**Volume per atom, minimum direct gap and formation energy of crystals of space group P4/mmm: calculated values**

For 11 crystals of space group P4/mmm, the volume per atom, minimum direct gap and formation energy were computed at the HSE06 level with VASP. The values are given in the table.

| crystal | volume per atom (Å³) | minimum direct gap (eV) | formation energy (eV/atom) |
|---|---|---|---|
| LuMgNO | 11.98 | 2.14 | -2.25 |
| YMgNO | 12.56 | 2.20 | -2.21 |
| SrCaSn2O6 | 13.17 | 3.44 | -2.23 |
| CaSn2PbO6 | 13.24 | 3.45 | -1.78 |
| BaCaSn2O6 | 13.48 | 3.13 | -2.24 |
| Ba2HfTiO6 | 13.51 | 3.45 | -3.40 |
| Ca2MgPN | 18.63 | 0.33 | -0.99 |
| SrCa2AsN | 23.11 | 1.05 | -1.07 |
| KMg4As2P | 24.78 | 2.01 | -0.75 |
| RbMg4As2P | 25.45 | 2.05 | -0.76 |
| Pb2SeS | 28.01 | 0.73 | -0.57 |

The volume per atom ranged from 11.98 Å³ for LuMgNO to 28.01 Å³ for Pb2SeS. Crystals with a higher formation energy mostly showed a larger volume per atom as well. One deviation concerned YMgNO and Ba2HfTiO6. Although YMgNO had the higher formation energy, with -2.21 eV/atom against -3.40 eV/atom, its volume per atom (12.56 Å³) was smaller than that of Ba2HfTiO6 (13.51 Å³). Grouping the crystals showed a mean volume per atom of 12.99 Å³ for the 6 that contain oxygen, against 24.00 Å³ for all others.

It should be kept in mind that such calculations did not determine whether each of these crystals can be made, as some are purely hypothetical.